The volume per atom, formation energy and band gap of 10 crystals of space group Ima2 were calculated with r2SCAN in GPAW and are tabulated below.

<table>
<tr><th>crystal</th><th>volume per atom (Å³)</th><th>formation energy (eV/atom)</th><th>band gap (eV)</th></tr>
<tr><td>Sr2In2O5</td><td>15.6</td><td>-2.351</td><td>1.44</td></tr>
<tr><td>GeSnSeS3</td><td>22.6</td><td>-0.348</td><td>0.36</td></tr>
<tr><td>GaInSbAs</td><td>28.6</td><td>-0.288</td><td>0.00</td></tr>
<tr><td>TaNbSi</td><td>16.2</td><td>-0.622</td><td>0.00</td></tr>
<tr><td>FeSnPb</td><td>21.4</td><td>0.225</td><td>0.00</td></tr>
<tr><td>In2TeS</td><td>29.5</td><td>-0.462</td><td>0.16</td></tr>
<tr><td>HfTaSi</td><td>17.2</td><td>-0.685</td><td>0.00</td></tr>
<tr><td>Ba2In2O5</td><td>17.1</td><td>-2.293</td><td>1.34</td></tr>
<tr><td>In2Pb2O5</td><td>16.2</td><td>-1.418</td><td>1.69</td></tr>
<tr><td>GaInTeSe</td><td>28.8</td><td>-0.345</td><td>0.68</td></tr>
</table>

A larger volume per atom tends to go with a higher formation energy. In2TeS departs from this: its volume per atom is larger than that of FeSnPb (29.5 Å³ against 21.4 Å³), yet its formation energy is lower (-0.462 eV/atom against 0.225 eV/atom). For the 3 crystals that contain oxygen, the mean volume per atom is 16.3 Å³, against 23.5 Å³ for the others.